**Computed maximum zone-centre phonon frequency without LO shift and minimum direct gap of crystals of space group P-4m2**

Listed below are the maximum zone-centre phonon frequency without LO shift and minimum direct gap of 9 crystals of space group P-4m2. The values were calculated with GPAW at the PBEsol+D3(BJ) level.

| crystal | max. phonon at Γ, no LO shift (cm⁻¹) | minimum direct gap (eV) |
|---|---|---|
| KLiSnN2 | 577.60 | 0.8 |
| Al2SbP | 402.31 | 0.5 |
| GaAl3N4 | 828.11 | 3.3 |
| MgHgS2 | 367.50 | 1.2 |
| InAlSb2 | 318.47 | 0.8 |
| In2AsP | 311.32 | 0.2 |
| Ga2AsP | 365.57 | 1.2 |
| Al2AsP | 428.21 | 1.3 |
| ZnHgS2 | 312.34 | 0.6 |

The largest minimum direct gap is found for GaAl3N4 (3.3 eV), the smallest for In2AsP (0.2 eV). A broad positive correlation between minimum direct gap and maximum zone-centre phonon frequency without LO shift is observed, with a larger minimum direct gap mostly going together with a higher maximum zone-centre phonon frequency without LO shift. This tendency is not followed by InAlSb2 and Al2SbP. Although the minimum direct gap of InAlSb2 is larger (0.8 eV against 0.5 eV), its maximum zone-centre phonon frequency without LO shift of 318.47 cm⁻¹ is lower than the 402.31 cm⁻¹ of Al2SbP. For the series Al2AsP 1.3 eV, Ga2AsP 1.2 eV, In2AsP 0.2 eV, obtained by moving one element down its group, each step is accompanied by a decrease in minimum direct gap.